**Point defects in crystals that contain rhenium: maximum shift of a host atom, defect formation energy and outward shift of the neighbours**

We calculated the maximum shift of a host atom, defect formation energy and outward shift of the neighbours of 10 point defects in crystals that contain rhenium with PET-MAD-S 1.6, using UPET 0.3.1. The results are collected in the table.

| crystal | crystal structure | defect | max. shift of a host atom (Å) | defect formation energy (eV) | mean outward shift of neighbours (Å) |
|---|---|---|---|---|---|
| PtRuRe2Si2 | Pmn2_1 | Pt vacancy, cell of 23 atoms | 0.302 | 2.00 | -0.23 |
| TiReGe | P-62m | Ge vacancy (6-fold site), cell of 26 atoms | 0.272 | 2.80 | -0.13 |
| AlRe2B2 | Cmmm | B vacancy, cell of 24 atoms | 0.122 | -0.85 | -0.12 |
| Na2Re2AsP | P4mm | Re vacancy, +3% biaxial strain in the (001) plane, cell of 23 atoms | 0.113 | -0.33 | -0.04 |
| ReMoTe2S2 | Imm2 | Te vacancy (next to 2 Mo and 1 Re), cell of 23 atoms | 0.110 | 2.01 | 0.08 |
| ZrRe2 | P6_3/mmc | Re vacancy (site 1 of 2), cell of 35 atoms | 0.105 | 1.95 | -0.04 |
| Re3MoTe4S4 | R3m | Mo-on-Te antisite (next to 3 Re), cell of 24 atoms | 0.053 | 3.26 | -0.01 |
| Ti5Re24 | I-43m | Re-on-Ti antisite (next to 12 Re and 4 Ti), cell of 29 atoms | 0.049 | 0.18 | -0.01 |
| Ti4NbIr2Re | R-3m | Re-on-Ir antisite, cell of 32 atoms | 0.029 | 1.23 | 0.00 |
| Re | P6_3/mmc | Re vacancy (site 1 of 2), cell of 35 atoms | 0.024 | 3.41 | -0.02 |

As a tendency, a larger outward shift of the neighbours went with a smaller maximum shift of a host atom in this table. An exception to this was found in the Te vacancy in ReMoTe2S2 compared with the Re vacancy in Re: 0.08 Å against -0.02 Å for the outward shift of the neighbours, which is larger for the Te vacancy in ReMoTe2S2, but 0.110 Å against 0.024 Å for the maximum shift of a host atom, which is larger for the Te vacancy in ReMoTe2S2. The largest outward shift of the neighbours in the table was found for the Te vacancy in ReMoTe2S2, at 0.08 Å. The smallest outward shift of the neighbours was that of the Pt vacancy in PtRuRe2Si2, at -0.23 Å. We considered neutral defects only, with energies given for exchange of atoms with the pure elements.